For 11 crystals that contain oxygen, the table shows the volume per atom and electronic permittivity. These were obtained from r2SCAN calculations in the unnamed code.

```json
[
  {"crystal": "CsTlO", "structure": "C2/m", "volume per atom (Å³)": 28.6, "electronic relative permittivity": 4.6},
  {"crystal": "HfTiO4", "structure": "Pmc2_1", "volume per atom (Å³)": 18.4, "electronic relative permittivity": 3.4},
  {"crystal": "Y2ScAu3O6", "structure": "C2/m", "volume per atom (Å³)": 15.5, "electronic relative permittivity": 5.6},
  {"crystal": "BaZrO3", "structure": "cubic perovskite", "volume per atom (Å³)": 14.9, "electronic relative permittivity": 4.5},
  {"crystal": "Y2O3", "structure": "R-3c", "volume per atom (Å³)": 14.6, "electronic relative permittivity": 3.9},
  {"crystal": "SnO2", "structure": "I4_1/amd", "volume per atom (Å³)": 13.6, "electronic relative permittivity": 3.8},
  {"crystal": "BaCaSn2O6", "structure": "Amm2", "volume per atom (Å³)": 13.6, "electronic relative permittivity": 4.0},
  {"crystal": "In2Ge2O7", "structure": "C2/m", "volume per atom (Å³)": 13.0, "electronic relative permittivity": 3.6},
  {"crystal": "SiO2", "structure": "P3_121", "volume per atom (Å³)": 12.6, "electronic relative permittivity": 2.4},
  {"crystal": "MgZnO2", "structure": "R3m", "volume per atom (Å³)": 11.8, "electronic relative permittivity": 3.5},
  {"crystal": "BeO", "structure": "P4_2/mnm", "volume per atom (Å³)": 7.1, "electronic relative permittivity": 2.9}
]
```

The volume per atom of CsTlO is 28.6 Å³, the largest in the table. The volume per atom of BeO is 7.1 Å³, the smallest. As a tendency, the electronic permittivity is higher in crystals whose volume per atom is larger. This does not hold for every pair. HfTiO4 does not fit the pattern when set beside BaCaSn2O6. Its volume per atom is larger (18.4 Å³ against 13.6 Å³). Its electronic permittivity is lower (3.4 against 4.0).